## Values of mean nearest-neighbour distance and Debye temperature in a set of crystals that contain silver

For 7 crystals that contain silver, the mean nearest-neighbour distance and Debye temperature were calculated with PBEsol using VASP 6.6.1, and the results are collected below.

```json
[
  {"crystal": "LiAg3Cl4 (Pm-3m)", "mean nearest-neighbour distance (Å)": 2.7009, "elastic Debye temperature (K)": 179},
  {"crystal": "BaAgTeF (P4/nmm)", "mean nearest-neighbour distance (Å)": 2.7471, "elastic Debye temperature (K)": 189},
  {"crystal": "Na3AgBr4 (Pm-3m)", "mean nearest-neighbour distance (Å)": 2.9165, "elastic Debye temperature (K)": 199},
  {"crystal": "K2AgP (Cmcm)", "mean nearest-neighbour distance (Å)": 2.8734, "elastic Debye temperature (K)": 217},
  {"crystal": "ZnGaAgSe3 (Cm)", "mean nearest-neighbour distance (Å)": 2.4393, "elastic Debye temperature (K)": 229},
  {"crystal": "NaAgF3 (cubic perovskite)", "mean nearest-neighbour distance (Å)": 2.3114, "elastic Debye temperature (K)": 241},
  {"crystal": "NaCo2AgO4 (C2/m)", "mean nearest-neighbour distance (Å)": 2.0332, "elastic Debye temperature (K)": 405}
]
```

NaCo2AgO4 sits at the bottom of the mean nearest-neighbour distance range with 2.0332 Å, and Na3AgBr4 at the top with 2.9165 Å. A higher Debye temperature mostly goes with a smaller mean nearest-neighbour distance, though not in every case. Compared with LiAg3Cl4, Na3AgBr4 has a higher Debye temperature (199 K versus 179 K) and yet a larger mean nearest-neighbour distance (2.9165 Å versus 2.7009 Å).